# Calculated basal-plane product of resistivity and mean free path, c-axis Drude plasma energy and Fermi velocity: elemental crystals

Here we have 7 elemental crystals, and for each one the table lists the basal-plane product of resistivity and mean free path, c-axis Drude plasma energy and Fermi velocity, all calculated with r2SCAN in the unnamed plane-wave code.

```
crystal,basal-plane product of resistivity and mean free path (×10⁻¹⁶ Ω m²),c-axis Drude plasma energy (eV),mean Fermi velocity (×10⁵ m/s)
Ag (P6_3/mmc),8.55,9.226,14.4
Pt (I4/mmm),4.10,10.642,6.8
Lu (R-3m),14.24,4.069,2.7
Si (I4_1/amd),6.54,10.930,13.3
Sc (R-3m),12.64,3.871,2.1
Cd (P6_3/mmc),11.55,8.524,11.2
Cu (R-3m),6.71,8.924,10.6
```

Most of the time, the crystal with the larger basal-plane product of resistivity and mean free path is the one with the lower c-axis Drude plasma energy. Take Ag and Cu, though. The basal-plane product of resistivity and mean free path of Ag is larger, 8.55 ×10⁻¹⁶ Ω m² to 6.71 ×10⁻¹⁶ Ω m², but its c-axis Drude plasma energy, at 9.226 eV, is higher than the 8.924 eV of Cu. Of all the crystals here, Lu gives the largest basal-plane product of resistivity and mean free path, 14.24 ×10⁻¹⁶ Ω m², and Pt the smallest basal-plane product of resistivity and mean free path, 4.10 ×10⁻¹⁶ Ω m².